Here are the density, band gap and volume per atom of 13 crystals of space group P-1 that contain phosphorus, as obtained from PBE calculations with VASP.

\begin{tabular}{lrrr}
\hline
crystal & density (g/cm³) & band gap (eV) & volume per atom (Å³) \\
\hline
NaZnP2HO7 & 3.22 & 4.425 & 11.316 \\
KInBP2HO9 & 3.26 & 4.070 & 12.603 \\
RbInBP2HO9 & 3.56 & 4.035 & 12.986 \\
ZnAgP2HO7 & 4.08 & 2.604 & 11.809 \\
Bi3PO7 & 8.33 & 2.167 & 13.950 \\
In2PO5 & 5.39 & 2.018 & 13.127 \\
RuP4 & 4.74 & 1.078 & 15.751 \\
MnP4 & 4.06 & 0.420 & 14.620 \\
V2PbP4O14 & 4.03 & 0.160 & 12.901 \\
CoCuP4 & 4.65 & 0.000 & 14.659 \\
Sr5P3O12 & 4.78 & 0.000 & 12.570 \\
CoCuAs2P2 & 5.74 & 0.000 & 16.110 \\
ZrHfCoP & 9.08 & 0.000 & 16.433 \\
\hline
\end{tabular}

There is a tendency for the volume per atom to be larger where the density is higher. An exception to this is Sr5P3O12 compared with MnP4. Its density is higher (4.78 g/cm³ against 4.06 g/cm³), and still its volume per atom (12.570 Å³) is smaller than that of MnP4 (14.620 Å³). Mean atomic mass in u divided by volume per atom in Å³, times 1.6605, gives the density in g/cm³. A close match in density does not mean a close volume per atom. ZnAgP2HO7 and MnP4 have 4.08 g/cm³ and 4.06 g/cm³, but 11.809 Å³ and 14.620 Å³. Split the table into the 4 crystals that contain hydrogen and the others: the mean density is 3.53 g/cm³ for the first group and 5.64 g/cm³ for the second. Of all entries, ZrHfCoP has the highest density (9.08 g/cm³), while the density of NaZnP2HO7 is lowest (3.22 g/cm³).